In this example we look at 16 films that contain tin. For each of them the table gives the band gap and ionisation energy, all calculated with WC using SIESTA. For these calculations we started from crystal structures that had been relaxed with PBE.

| crystal | crystal structure | film | band gap (eV) | ionisation energy (eV) |
|---|---|---|---|---|
| HfTiNi2Sn2(110) | Pmn2_1 | 3.8 Å | 0.159 | 4.2 |
| Mg2SiSnN4(100) | I-4 | 4.7 Å | 0.725 | 4.3 |
| Sn2Pb3SeS4(11-20) | R3m | 6.4 Å | 0.545 | 4.4 |
| SiGe3Sn2(11-20) | P3m1 | 8.5 Å, H-capped | 0.844 | 4.5 |
| Si4Ge2SnC3(11-20) | R3m | 3.5 Å | 0.571 | 4.6 |
| Ge2SnTe2S(010) | Cm | 8.4 Å | 0.803 | 4.7 |
| Si2Sn(010) | Imm2 | 6.2 Å, H-capped | 1.054 | 4.8 |
| SiGeSn2(110) | Imm2 | 8.3 Å, H-capped | 1.106 | 4.8 |
| Si2Ge2SnC(100) | Imm2 | 3.8 Å | 0.810 | 4.9 |
| HgSnCO(11-20) | R3m | 3.6 Å | 0.829 | 4.9 |
| SnC(110) | zinc blende | 3.6 Å, H-capped | 3.082 | 5.0 |
| AgSnTeSe(11-20) | R3m | 8.4 Å | 0.231 | 5.1 |
| Na4SnS4(001) | P-42_1c | 3.5 Å | 2.198 | 5.4 |
| HfSnS4(110) | I4_1/a | 4.4 Å | 1.205 | 5.8 |
| Sr2TiSnO6(100) | I4/m | 8.5 Å | 2.318 | 6.0 |
| ZnSnO3(0001) | R-3 | 4.8 Å | 2.519 | 6.6 |

Reading down the column, we find that the ionisation energy is highest for ZnSnO3(0001), at 6.6 eV, and lowest for HfTiNi2Sn2(110), at 4.2 eV. The band gap and the ionisation energy generally go up together here: where the band gap is larger, the ionisation energy is usually higher too. The comparison of SiGe3Sn2(11-20) with AgSnTeSe(11-20) goes against the trend. Although SiGe3Sn2(11-20) has the larger band gap of the two, 0.844 eV rather than 0.231 eV, its ionisation energy is lower: 4.5 eV against 5.1 eV. The mean ionisation energy is 5.8 eV for the 3 crystals that contain oxygen and 4.8 eV for the crystals that remain.